### Minimum direct gap and ionisation energy of films with (001) faces

The table below lists the minimum direct gap and ionisation energy of 7 films with (001) faces, all calculated with PW91 in SIESTA. The atomic positions and cell shapes had already been relaxed with PBE before the present calculations.

| crystal | crystal structure | film | minimum direct gap (eV) | ionisation energy (eV) |
|---|---|---|---|---|
| Nb3N5(001) | Cmcm | 5.2 Å | 0.43 | 5.245 |
| Ta3N5(001) | Cmcm | 10.3 Å | 1.33 | 4.719 |
| ScN(001) | rock salt | 6.8 Å | 0.18 | 3.264 |
| AgReO4(001) | I4_1/a | 11.6 Å | 2.50 | 7.412 |
| ZnWO4(001) | P2/c | 10.0 Å | 3.38 | 7.562 |
| LiAlO2(001) | P4_12_12 | 4.7 Å | 3.51 | 6.154 |
| ZnP2O6(001) | C2/c | 7.1 Å | 2.07 | 6.626 |

- The ionisation energy ranges from 3.264 eV for ScN(001) to 7.562 eV for ZnWO4(001).
- Crystals with a larger minimum direct gap tend to have a higher ionisation energy as well, although the trend is not without exceptions.
- An exception is found in LiAlO2(001) and AgReO4(001), where the crystal with the larger minimum direct gap, LiAlO2(001) (3.51 eV against 2.50 eV), has the lower ionisation energy, 6.154 eV against 7.412 eV.